# Band gap, lattice parameter b and lattice parameter a computed for crystals of space group Pmmm that contain nitrogen

The following table gives calculated values of band gap, lattice parameter b and lattice parameter a for 13 crystals of space group Pmmm that contain nitrogen. All calculations used r2SCAN and were run in VASP.

| crystal | band gap (eV) | b (Å) | a (Å) |
|---|---|---|---|
| Sr2Tl2PN | 0.000 | 4.9867 | 4.543 |
| YSc2BN4 | 0.301 | 4.7246 | 3.035 |
| Y3ScGa2N6 | 0.243 | 4.6618 | 3.318 |
| Zr2CN | 0.000 | 4.6503 | 3.294 |
| Y3ScAl2N6 | 0.909 | 4.6339 | 3.275 |
| YSc2AlN4 | 0.654 | 4.6237 | 3.150 |
| Sc3InN4 | 0.952 | 4.5596 | 3.219 |
| ZrHf2RuN4 | 0.000 | 4.5356 | 3.212 |
| YAl2InN4 | 1.469 | 4.5353 | 3.186 |
| YScAl2N4 | 1.234 | 4.4648 | 3.137 |
| YAl3N4 | 2.117 | 4.4370 | 2.992 |
| Sc2AlGaN4 | 0.975 | 4.3567 | 3.076 |
| Al3InN4 | 3.303 | 4.2536 | 2.962 |

In general, the larger the band gap, the smaller the lattice parameter a, although the trend is not strict. The trend does not hold for every pair. YAl2InN4 has the larger band gap (1.469 eV against 0.301 eV), yet its lattice parameter a is larger than that of YSc2BN4 (3.186 Å against 3.035 Å). Reading down the lattice parameter a column, the largest value is that of Sr2Tl2PN, 4.543 Å, and the smallest value is that of Al3InN4, 2.962 Å.